## Computed mean nearest-neighbour distance, maximum zone-centre phonon frequency without LO shift and minimum optical phonon frequency of crystals that contain nitrogen

We calculated the mean nearest-neighbour distance, maximum zone-centre phonon frequency without LO shift and minimum optical phonon frequency of 9 crystals that contain nitrogen with GFN1-xTB, using tblite, and collected the results in the table below. Unlike the other columns, the mean atomic mass is simply worked out from the formula.

```
crystal,mean nearest-neighbour distance (Å),mean atomic mass (u),"max. phonon at Γ, no LO shift (cm⁻¹)",min. optical phonon at Γ (cm⁻¹)
BN (Fmm2),1.45,12.41,1255.1,635.2
Si2GeN4 (Imma),1.85,26.40,739.8,107.9
Ti4CN3 (Pmmm),2.09,30.69,544.2,93.8
Si2PbN4 (I-42d),1.81,45.63,825.9,86.5
ScIn5N6 (Cm),2.08,58.59,608.7,60.0
Al2Ga3As4N (R3m),2.32,57.68,430.1,33.5
Al4In2As5N (P3m1),2.31,60.52,575.2,-31.1
Ti2N (rutile),2.01,36.58,358.1,-139.7
InB7P4N4 (Pmm2),1.62,23.15,1128.4,-230.6
```

On the whole, the maximum zone-centre phonon frequency without LO shift goes down as the mean nearest-neighbour distance goes up: where the mean nearest-neighbour distance is larger, the maximum zone-centre phonon frequency without LO shift is mostly lower. One exception is Al4In2As5N compared with Ti2N: Al4In2As5N has the larger mean nearest-neighbour distance of the two (2.31 Å against 2.01 Å), yet its maximum zone-centre phonon frequency without LO shift is higher (575.2 cm⁻¹ against 358.1 cm⁻¹). Of all the crystals listed, Al2Ga3As4N has the largest mean nearest-neighbour distance at 2.32 Å, while BN has the smallest at 1.45 Å. Imaginary phonon frequencies are written as negative values here. If the table has any, the structure is unstable in this form.